**Single layers: band gap, mean nearest-neighbour distance and energy above the bulk**

Take 9 single layers. Their band gap, mean nearest-neighbour distance and energy above the bulk, as listed below, were obtained from r2SCAN+D4 calculations in the unnamed code.

```
crystal     band gap (eV)  mean nearest-neighbour distance (Å)  energy above the bulk (J/m²)
Bi2Te3              1.154                                 3.10                          0.24
MgCdI4              2.805                                 2.95                          0.15
Bi4SeS5             1.347                                 2.78                          0.24
In2TeSe             1.595                                 2.74                          0.20
Hg2AsI              0.000                                 2.68                          0.24
In6Te2Se3S          1.959                                 2.64                          0.20
CdCl2               4.702                                 2.64                          0.16
In2SeS              2.114                                 2.58                          0.21
Ga3InSe4            2.269                                 2.47                          0.22
```

In the table, CdCl2 has the largest band gap. That value is 4.702 eV. At the other end sits Hg2AsI, with 0.000 eV. The band gap and the energy above the bulk tend to go opposite ways. A larger band gap usually comes with a lower energy above the bulk. There can be exceptions. Ga3InSe4 and In2TeSe break the pattern. The band gap of Ga3InSe4 is larger: 2.269 eV against 1.595 eV. But its energy above the bulk is higher: 0.22 J/m² against 0.20 J/m².